Table of densities of states near the Fermi level for crystals of space group R3m

For 8 crystals of space group R3m, the table gives the densities of states near the Fermi level as calculated with PBEsol. The calculations were run in CP2K. Before these calculations, the structures had been relaxed with a different method, PBE. The mean atomic mass in the table is not a result of the calculations. It follows directly from the chemical formula.

| crystal | DOS within 0.2 eV of the Fermi level (states/eV per atom) | mean atomic mass (u) |
|---|---|---|
| Ti2V2WC5 | 0.3 | 44 |
| TiNbCN | 0.3 | 42 |
| InCuO2 | 0.4 | 53 |
| NbVCN | 0.4 | 42 |
| InPd5Sn | 0.5 | 109 |
| Pd5SnPb | 0.6 | 123 |
| TaNbSiC | 0.7 | 78 |
| TaWSiC | 0.7 | 101 |

The mean atomic mass mostly follows the density of states near the Fermi level, so that a higher density of states near the Fermi level tends to come with a higher mean atomic mass. This does not hold for TaNbSiC and InPd5Sn. Although TaNbSiC has the higher density of states near the Fermi level of the two (0.7 states/eV per atom against 0.5 states/eV per atom), its mean atomic mass is lower, at 78 u against 109 u.